### Calculated maximum atomic spin moment and maximum gap near the Fermi level: point defects in crystals that contain nitrogen

Here 10 point defects in crystals that contain nitrogen are listed with maximum atomic spin moment and maximum gap near the Fermi level. These values were calculated in VASP with HSE06. The structures used here come from an earlier relaxation with PBE.

```
crystal     crystal structure                                      defect  max. spin moment of an atom (μB)  max. gap near the Fermi level (eV)
Y2Sc3InN6                  Cm   Y vacancy (site 1 of 2), cell of 23 atoms                              0.33                               1.382
Si3N4                    P31c  Si vacancy (site 2 of 2), cell of 27 atoms                              0.34                               2.984
Si2GeN4                    Pm                   S-doped, cell of 28 atoms                              0.23                               1.653
GaN                 rock salt            N interstitial, cell of 33 atoms                              0.22                               0.764
GaIn3N4                  P3m1  In vacancy (site 1 of 3), cell of 31 atoms                              0.61                               0.939
TaNO                   P2_1/c                   C-doped, cell of 24 atoms                              0.28                               1.264
Si3Ge3N8                   C2   N vacancy (site 4 of 4), cell of 27 atoms                              0.24                               1.195
Si5GeN8                   I-4  Si vacancy (site 1 of 2), cell of 27 atoms                              0.55                               2.682
Ge2N2O                 Cmc2_1                                       25% H                              0.21                               1.882
ScAl2Ga3N6               P31m                                    16.7% Pb                              0.17                               1.163
```

Of the crystals in the table, the Si vacancy in Si3N4 has the largest maximum gap near the Fermi level, at 2.984 eV. The smallest maximum gap near the Fermi level belongs to the N interstitial in GaN, at 0.764 eV. The maximum gap near the Fermi level does not follow the maximum atomic spin moment in any clear way here. Averaged over the 3 crystals that contain gallium, the maximum gap near the Fermi level is 0.955 eV. Averaged over the others, it is 1.863 eV.